Calculated density of states near the Fermi level and defect formation energy for zirconium vacancies

The density of states near the Fermi level and defect formation energy below were calculated for 12 zirconium vacancies with PBE, using VASP.

```
crystal,crystal structure,defect,DOS within 0.4 eV of the Fermi level (states/eV per atom),defect formation energy (eV)
ZrHfCN,Pmn2_1,"Zr vacancy, cell of 31 atoms",0.32,5.89
Zr3CN2,I4/mmm,"Zr vacancy (next to 4 C and 2 N), cell of 29 atoms",0.27,5.76
ZrW2,I4_1/amd,"Zr vacancy, −2.4% biaxial strain in the (001) plane, cell of 23 atoms",0.75,5.64
ZrWBC,R3m,"Zr vacancy, cell of 27 atoms",0.35,5.60
ZrTi3Si4,Pm,"Zr vacancy, cell of 31 atoms",0.50,3.61
Zr3AlN,Cmcm,"Zr vacancy (15-fold site), cell of 29 atoms",0.64,3.49
Zr3TiN4,Pm-3m,"Zr vacancy, cell of 31 atoms",0.38,3.38
Zr2Ga,I4/mcm,"Zr vacancy, cell of 23 atoms",1.07,3.33
Zr2HfTiN4,P4/mmm,"Zr vacancy, cell of 31 atoms",0.38,3.15
Zr,P6/mmm,"Zr vacancy (14-fold site), cell of 35 atoms",1.15,3.04
ZrHf,WC type,"Zr vacancy, cell of 35 atoms",1.03,2.12
Zr4Al3,P6/mmm,"Zr vacancy (8-fold site), cell of 27 atoms",0.71,1.49
```

At 5.89 eV, the defect formation energy of the Zr vacancy in ZrHfCN is the highest in the table. At 1.49 eV, that of the Zr vacancy in Zr4Al3 is the lowest. Where the defect formation energy is higher, the density of states near the Fermi level is usually lower. One exception is the Zr vacancy in ZrW2 compared with the Zr vacancy in Zr2HfTiN4: a higher defect formation energy (5.64 eV against 3.15 eV), but a higher density of states near the Fermi level (0.75 states/eV per atom against 0.38 states/eV per atom). The energies given are for neutral defects whose atoms are exchanged with the pure elements.